Below are 9 crystals with the half-Heusler structure that contain germanium. The lattice parameter a and density of states near the Fermi level shown for them are r2SCAN results from VASP. The mean atomic mass is the exception among the columns. It follows from the formula alone.

```
crystal,a (Å),mean atomic mass (u),DOS within 0.2 eV of the Fermi level (states/eV per atom)
InCdGe,6.699,100.0,0.544
MgInGe,6.622,70.6,0.608
ZnInGe,6.450,84.3,0.480
InAuGe,6.436,128.1,0.323
YPdGe,6.394,89.3,1.014
LiInGe,6.322,64.8,0.008
InCuGe,6.201,83.7,0.226
AlAgGe,6.145,69.2,0.188
AlCuGe,5.843,54.4,0.173
```

YPdGe has the highest density of states near the Fermi level here, 1.014 states/eV per atom. LiInGe has the lowest, 0.008 states/eV per atom. Now compare the lattice parameter a with the density of states near the Fermi level. Crystals whose lattice parameter a is larger mostly have a higher density of states near the Fermi level too. This is a tendency, not a strict rule. Compare InCdGe with YPdGe. The lattice parameter a is 6.699 Å for InCdGe and 6.394 Å for YPdGe. The density of states near the Fermi level is 0.544 states/eV per atom for InCdGe and 1.014 states/eV per atom for YPdGe. So here the trend breaks, since the density of states near the Fermi level of InCdGe is lower.